# Crystals that contain tantalum: formation energy, mean nearest-neighbour distance, density of states near the Fermi level and density

For 14 crystals that contain tantalum, the formation energy, mean nearest-neighbour distance, density of states near the Fermi level and density were calculated with PBE+D3(BJ), using VASP. The values are given in the table below.

| crystal | structure | formation energy (eV/atom) | mean nearest-neighbour distance (Å) | DOS within 0.2 eV of the Fermi level (states/eV per atom) | density (g/cm³) |
|---|---|---|---|---|---|
| Hf2TaSe2S4 | P-3m1 | -1.352 | 2.5403 | 0.276 | 7.140 |
| ZrHfTaSe6 | Cm | -1.138 | 2.6274 | 0.315 | 7.427 |
| TiTaSe2S2 | P-6m2 | -1.064 | 2.5101 | 0.482 | 6.270 |
| ScTaTe2S2 | P3m1 | -0.950 | 2.6189 | 0.666 | 6.431 |
| TaMnS4 | P-6m2 | -0.854 | 2.3725 | 0.681 | 5.847 |
| TaFeS4 | P3m1 | -0.790 | 2.3664 | 0.576 | 5.832 |
| HfTaTe2Se2 | Pm | -0.786 | 2.6810 | 0.451 | 8.702 |
| TaPtSe2S2 | C2/m | -0.571 | 2.4727 | 0.586 | 8.226 |
| TaNbH2S6 | R3 | -0.543 | 1.9640 | 0.239 | 4.841 |
| TaTe2 | CdI2 type | -0.310 | 2.7883 | 0.581 | 9.441 |
| TaNbH2Se6 | R3 | -0.310 | 2.0784 | 0.302 | 6.725 |
| TaMoN2Cl2 | P-6m2 | -0.283 | 2.2888 | 0.514 | 7.397 |
| TaWTe4 | Cm | -0.188 | 2.7349 | 0.511 | 9.756 |
| TaSnTe4 | P3m1 | -0.137 | 2.8714 | 0.781 | 7.821 |

TaWTe4 is found to have the highest density in the table (9.756 g/cm³), while TaNbH2S6 has the lowest (4.841 g/cm³). As a rule, the crystals with the higher density are also those with the larger mean nearest-neighbour distance.

TaMoN2Cl2 and TiTaSe2S2 run against this tendency. Although TaMoN2Cl2 has the higher density (7.397 g/cm³, compared with 6.270 g/cm³ for TiTaSe2S2), its mean nearest-neighbour distance of 2.2888 Å is smaller than the 2.5101 Å of TiTaSe2S2. Averaged over the 7 crystals that contain sulfur, the density is 6.370 g/cm³, and averaged over the others, 8.181 g/cm³.